Band gaps across crystals that contain selenium

For 11 crystals that contain selenium, we calculated the band gaps with LDA+SOC in GPAW, and the results are gathered in the table below. All structures had first been relaxed with PBE, and the calculations were then done on those structures. The mean atomic mass follows from the formula and does not depend on the calculations.

<table>
<tr><th>crystal</th><th>mean atomic mass (u)</th><th>band gap (eV)</th></tr>
<tr><td>Mg2SeS (P3m1)</td><td>39.91</td><td>2.37</td></tr>
<tr><td>Cd2SeS (P3m1)</td><td>83.96</td><td>0.28</td></tr>
<tr><td>Cd4SeS3 (P-43m)</td><td>78.10</td><td>0.52</td></tr>
<tr><td>MgSnSe2 (P4/mmm)</td><td>75.24</td><td>0.00</td></tr>
<tr><td>SnSe (rock salt)</td><td>98.84</td><td>0.22</td></tr>
<tr><td>Ba2Hf2Te3Se3 (P-6m2)</td><td>125.14</td><td>0.00</td></tr>
<tr><td>Ta2Se (P4/nmm)</td><td>146.96</td><td>0.00</td></tr>
<tr><td>Zn2SeS (P3m1)</td><td>60.45</td><td>1.03</td></tr>
<tr><td>MgSe (rock salt)</td><td>51.64</td><td>1.47</td></tr>
<tr><td>MgCdSe2 (P3m1)</td><td>73.66</td><td>0.91</td></tr>
<tr><td>La2Se2S (P-6m2)</td><td>93.56</td><td>1.10</td></tr>
</table>

Averaged over the 4 crystals that contain magnesium, the band gap is 1.19 eV, compared with 0.45 eV for the remaining crystals. Crystals with a larger band gap mostly have a lower mean atomic mass, although this is a tendency rather than a strict rule. An exception appears with La2Se2S and MgSnSe2. The mean atomic mass of La2Se2S is higher (93.56 u, against 75.24 u for MgSnSe2), even though La2Se2S has the larger band gap (1.10 eV, against 0.00 eV).